### A computational survey of work function and surface energy in films that contain tantalum

The following table summarizes calculated work function and surface energy for 8 films that contain tantalum. The calculations employed PBEsol as implemented in Quantum ESPRESSO.

| crystal | crystal structure | film | work function (eV) | surface energy (J/m²) |
|---|---|---|---|---|
| LiTaO3(010) | Cmcm | 7.5 Å | 5.4 | 3.163 |
| TaAsP(100) | C2/m | 4.0 Å | 5.2 | 1.338 |
| TaNi2(001) | I4/mmm | 11.7 Å | 5.2 | 2.776 |
| TaNbRu2(100) | P2/m | 13.5 Å | 4.5 | 2.479 |
| TaNbCN(11-20) | R3m | 9.4 Å | 4.0 | 2.977 |
| Ta2Nb2C3(11-20) | R3m | 6.2 Å | 3.9 | 3.616 |
| Ta2Mo5(101) | I4/mmm | 9.4 Å | 3.8 | 3.728 |
| Ta2VC3(110) | I4/mmm | 4.4 Å | 3.5 | 1.922 |

The surface energy ranges from 1.338 J/m² for TaAsP(100) to 3.728 J/m² for Ta2Mo5(101). The surface energy and the work function do not appear to be correlated in any systematic way for these crystals.